Ionisation energy, electron affinity and minimum direct gap of single layers

This entry records ionisation energy, electron affinity and minimum direct gap for 8 single layers. None of the values are measured: each comes from a PBE0@PBE calculation in GPAW. The geometries used here come from an earlier relaxation with LDA.

| crystal | ionisation energy (eV) | electron affinity (eV) | minimum direct gap (eV) |
|---|---|---|---|
| MgSn2O3 | 5.93 | 2.0 | 3.90 |
| InSe | 6.13 | 3.0 | 3.55 |
| InS | 6.52 | 3.1 | 3.92 |
| InTe | 5.62 | 3.1 | 3.14 |
| In2Se3 | 6.22 | 3.5 | 2.84 |
| As2Se3 | 5.69 | 3.8 | 1.92 |
| Sb2Se3 | 5.70 | 3.8 | 1.87 |
| Bi2Se3 | 6.25 | 3.9 | 2.38 |

By and large, the electron affinity falls as the minimum direct gap rises. Crystals whose minimum direct gap is larger tend to have an electron affinity that is smaller. InS goes against this: its minimum direct gap is larger than that of InSe (3.92 eV against 3.55 eV), yet its electron affinity is larger (3.1 eV against 3.0 eV). Of the crystals listed, InS has the largest minimum direct gap, at 3.92 eV, whilst Sb2Se3 has the smallest, at 1.87 eV. MgSn2O3 and InS have almost the same minimum direct gap (3.90 eV and 3.92 eV), yet their values of electron affinity differ clearly: 2.0 eV against 3.1 eV.